We report here the electron affinity and minimum direct gap of 16 films that contain silicon, each calculated with MS2 in VASP 6.6.1. For the geometries, we relied on an earlier relaxation with PBEsol.

```
crystal          crystal structure                    film  electron affinity (eV)  minimum direct gap (eV)
SnSiO4(010)                   Cmmm                  12.9 Å                     5.7                    1.879
HfSiO4(010)                   Cmmm                  16.3 Å                     5.6                    1.635
SiGeO4(010)                   Cmmm                   9.2 Å                     5.4                    2.371
Ge2SiN4(010)                P2_1/m                   7.6 Å                     4.9                    1.168
Si3GeC2(010)                    Cc                  10.1 Å                     4.8                    0.795
SiO2(001)                        –   9 Å, O at the surface                     4.3                    4.022
SiS2(110)                    I-42d                   9.5 Å                     4.1                    2.807
Si5S2O8(001)                     –   9 Å, S at the surface                     4.0                    3.394
Si5Se2O8(001)                    –  9 Å, Se at the surface                     3.9                    2.873
Si3N4(0001)                 P6_3/m                   7.3 Å                     3.7                    2.185
Si2Ge(100)                    C2/m        17.5 Å, H-capped                     3.7                    1.253
Si3Ge2Sn(010)                 Imm2         8.1 Å, H-capped                     3.5                    1.231
SiGe(11-20)                   P3m1         7.9 Å, H-capped                     3.3                    1.588
TiSiC2(11-20)                 P3m1                   9.7 Å                     3.2                    1.156
Sr2Ca2SiGe(100)             Pmn2_1                   9.8 Å                     2.5                    0.399
SiC(10-10)                  P6_3mc         8.0 Å, H-capped                     2.2                    3.118
```

In the present data, minimum direct gap and electron affinity vary largely independently of each other. At 4.022 eV, the minimum direct gap of SiO2(001) is the largest in the table. That of Sr2Ca2SiGe(100), 0.399 eV, is the smallest. Similar minimum direct gaps do not guarantee similar electron affinities: Ge2SiN4(010) and TiSiC2(11-20) have minimum direct gaps of 1.168 eV and 1.156 eV but electron affinities of 4.9 eV and 3.2 eV.